The table below lists the band gap and effective electron mass of 9 crystals of space group C2/m that contain oxygen, as calculated with LDA in VASP. The structures used here are those obtained from a previous relaxation with PBEsol. Unlike the other quantities, the mean atomic mass is not calculated but derived from the chemical formula.

| crystal | band gap (eV) | mean atomic mass (u) | electron mass (mₑ) |
|---|---|---|---|
| ScAlCu2O4 | 2.1 | 33 | 0.68 |
| YAl2Cu3O6 | 2.1 | 36 | 0.66 |
| Ca6Ge2SO | 0.5 | 43 | 0.21 |
| MgZnO2 | 2.2 | 30 | 0.28 |
| SiGe3O8 | 2.3 | 31 | 0.30 |
| Na2HfZnO4 | 2.9 | 44 | 0.37 |
| BaSnP2O8 | 3.9 | 37 | 0.63 |
| Sr4SnPbO8 | 2.1 | 57 | 0.50 |
| Sr4GeSnO8 | 2.8 | 48 | 0.38 |

At the extremes of the table are BaSnP2O8, whose band gap of 3.9 eV is the largest band gap listed, and Ca6Ge2SO, whose band gap of 0.5 eV is the smallest band gap. Within this set of crystals, the effective electron mass does not appear to depend on the band gap in any systematic way. The 3 crystals that contain tin have a mean band gap of 2.9 eV, compared with 2.0 eV for the remainder.